## Bulk moduli of crystals that contain palladium

Calculated bulk moduli are given for 8 crystals that contain palladium. The calculations were done with PBEsol in the unnamed plane-wave code. The mean atomic mass is fixed by the formula. It is not obtained from the calculations.

| crystal | structure | bulk modulus (GPa) | mean atomic mass (u) |
|---|---|---|---|
| PdBi | P6_3/mmc | 106 | 157.7 |
| LuPd | CsCl type | 112 | 140.7 |
| PdTe | P6_3/mmc | 116 | 117.0 |
| PdTeSe | P3m1 | 74 | 104.3 |
| NbPd | R-3m | 199 | 99.7 |
| ScPd3 | Pm-3m | 169 | 91.1 |
| GePd | Pnma | 145 | 89.5 |
| AlPd | CsCl type | 171 | 66.7 |

A tendency is seen between mean atomic mass and bulk modulus. Where the mean atomic mass is higher, the bulk modulus is mostly lower. One exception is LuPd compared with PdTeSe: LuPd has the higher mean atomic mass of the two (140.7 u against 104.3 u), yet its bulk modulus is higher (112 GPa against 74 GPa). The bulk modulus ranges from 74 GPa for PdTeSe to 199 GPa for NbPd.